Using PBE+D3(BJ) in VASP, we calculated the ionisation energy, band gap and energy above the bulk of 20 sheets that contain zirconium, and the results are listed below.

| crystal | form | ionisation energy (eV) | band gap (eV) | energy above the bulk (J/m²) |
|---|---|---|---|---|
| Zr3HfSe8 | 3 layers | 5.5 | 0.25 | 0.460 |
| ZrSe3 | single layer | 5.2 | 0.26 | 0.434 |
| ZrHfSe4 | 3 layers | 5.5 | 0.26 | 0.458 |
| ZrSn3Se8 | 2 layers | 6.0 | 0.27 | 0.391 |
| ZrHf2Se6 | 4 layers | 5.5 | 0.29 | 0.451 |
| ZrHf4Se10 | 2 layers | 5.4 | 0.37 | 0.448 |
| ZrHfSnSe6 | single layer | 5.7 | 0.41 | 0.380 |
| Zr2Hf2Se3S5 | 2 layers | 5.8 | 0.56 | 0.431 |
| ZrHf2Ti2S10 | single layer | 6.1 | 0.59 | 0.440 |
| ZrHf2Se3S3 | single layer | 5.8 | 0.66 | 0.411 |
| ZrSn3S8 | single layer | 6.6 | 0.75 | 0.337 |
| ZrTiSn2S8 | 2 layers | 6.6 | 0.79 | 0.377 |
| ZrHf2Se2S4 | single layer | 5.9 | 0.80 | 0.400 |
| ZrHfSeS3 | single layer | 6.0 | 0.81 | 0.401 |
| ZrS2 | 5 layers | 6.2 | 0.83 | 0.434 |
| ZrCl2 | 3 layers | 3.9 | 0.84 | 0.329 |
| Zr2HfS6 | 2 layers | 6.3 | 1.02 | 0.422 |
| Zr2TiSnN4Cl4 | 2 layers | 6.6 | 1.34 | 0.249 |
| ZrV2H2O6 | 2 layers | 7.8 | 2.66 | 0.254 |
| ZrP2H2O6 | 2 layers | 6.5 | 4.32 | 0.295 |

A higher ionisation energy mostly comes with a larger band gap in this table, though not in every case. Exceptions exist. Take ZrSn3Se8: its ionisation energy, 6.0 eV, is higher than that of ZrCl2, 3.9 eV. Yet its band gap, 0.27 eV, is smaller than that of ZrCl2, 0.84 eV. For ionisation energy, the extremes are ZrV2H2O6 (7.8 eV), with the highest value, and ZrCl2 (3.9 eV), with the lowest value. The ionisation energy of ZrTiSn2S8 is 6.6 eV, almost the same as the 6.5 eV of ZrP2H2O6. Their band gap values are clearly apart, though, at 0.79 eV and 4.32 eV.